### Values of density and mean nearest-neighbour distance in crystals of space group P6_3/mmc

For 7 crystals of space group P6_3/mmc, the density and mean nearest-neighbour distance given below were calculated with MACE-MPA-0 using MACE. The mean atomic mass is determined by the formula and is independent of the calculations.

```
crystal  density (g/cm³)  mean nearest-neighbour distance (Å)  mean atomic mass (u)
NaNiO2              3.95                                2.017                 28.42
SnCN2               3.94                                1.579                 39.68
LiNbS2              4.27                                2.521                 40.99
NaNbS2              4.08                                2.601                 45.00
CsNiCl3             3.50                                2.669                 59.59
Ni3Sb               9.56                                2.584                 74.46
MnRu3              11.10                                2.618                 89.54
```

A higher mean atomic mass tends to go with a larger mean nearest-neighbour distance, although not in every case. SnCN2 has a higher mean atomic mass than NaNiO2 (39.68 u against 28.42 u), yet its mean nearest-neighbour distance is smaller, at 1.579 Å against 2.017 Å. Among the crystals listed, CsNiCl3 has the largest mean nearest-neighbour distance, at 2.669 Å, and SnCN2 the smallest mean nearest-neighbour distance, at 1.579 Å.